Calculations with PBEsol in the unnamed plane-wave code provide the density of states near the Fermi level, change in volume per atom and distance to the site's neighbours of 12 point defects in crystals that contain titanium, which are given in the table below.

```
crystal      crystal structure                                                                defect  DOS within 0.4 eV of the Fermi level (states/eV per atom)  change in volume (%)  mean distance to neighbours (Å)
Ti2In5                  P4/mbm                                                                25% Zr                                                      0.644                  2.57                            3.058
Ti2SnC                P6_3/mmc  Sb-doped, +1.6% biaxial strain in the (0001) plane, cell of 32 atoms                                                      0.509                 −0.25                            3.055
Ti2GaC                P6_3/mmc                                            Si-doped, cell of 32 atoms                                                      0.361                 −0.70                            2.903
Ti2GaN                P6_3/mmc                                            Al-doped, cell of 32 atoms                                                      0.427                  0.21                            2.876
Ti5Sn3                P6_3/mcm                                            Al-doped, cell of 32 atoms                                                      0.904                 −0.87                            2.823
TiAl3                   I4/mmm                                                              4.17% Hg                                                      0.420                  1.00                            2.810
TiSi                      Pnma                                            Sb-doped, cell of 32 atoms                                                      0.482                  2.77                            2.765
Ti2CN                     R-3m                                                              14.3% Se                                                      0.338                  5.42                            2.369
Ti2O                 CdI2 type                                             F-doped, cell of 27 atoms                                                      0.456                  0.82                            2.202
Ti3Ta3Al2C4               P3m1                                            Zr-doped, cell of 48 atoms                                                      0.337                  0.98                            2.200
TiMo2SiC4                 P3m1                                                                25% Ta                                                      0.476                  1.47                            2.037
ThTiB4                    Cmmm                                                               6.25% C                                                      0.281                 −1.34                            1.845
```

Of the crystals listed, Ti2CN with 14.3% Se has the largest change in volume per atom, 5.42 %, and ThTiB4 with 6.25% C the smallest, −1.34 %. The change in volume per atom does not follow the density of states near the Fermi level in any evident way here. With density of states near the Fermi level values of 0.338 states/eV per atom and 0.337 states/eV per atom, Ti2CN with 14.3% Se and Zr-doped Ti3Ta3Al2C4 are close in this respect. Their changes in volume per atom, 5.42 % and 0.98 %, are not.